Using r2SCAN in the unnamed plane-wave code, we computed the change in volume per atom, gap between filled and empty levels and substitution energy of 9 point defects in crystals that contain fluorine. The table summarizes these results.

```
crystal    crystal structure                      defect  change in volume (%)  gap between filled and empty levels (eV)  substitution energy (eV)
CaF2                fluorite  Cu-doped, cell of 24 atoms                  -1.6                                       1.5                      8.20
KZnF3       cubic perovskite  Ag-doped, cell of 40 atoms                   3.0                                       0.0                      4.54
Cs2SiF6                Fm-3m  Ge-doped, cell of 36 atoms                   0.8                                       7.6                      3.73
LiF                rock salt  Cl-doped, cell of 54 atoms                   4.5                                       8.9                      3.72
MoBiF6                   R-3  Sb-doped, cell of 32 atoms                  -1.0                                       2.2                      0.88
KCaCO3F                P-6m2  Ba-doped, cell of 28 atoms                   2.5                                       0.0                      0.82
Cs3RbF4                Pm-3m  Ba-doped, cell of 32 atoms                   3.6                                       0.0                      0.41
Ag3SO4F                P-43m  Na-doped, cell of 36 atoms                  -0.7                                       1.3                     -3.47
MgInAg2F7               Imma  Al-doped, cell of 44 atoms                  -2.8                                       1.9                     -4.33
```

No systematic dependence of the gap between filled and empty levels on the substitution energy appears in these data.

All defects are neutral, and their energies are given for exchange of atoms with the pure elements.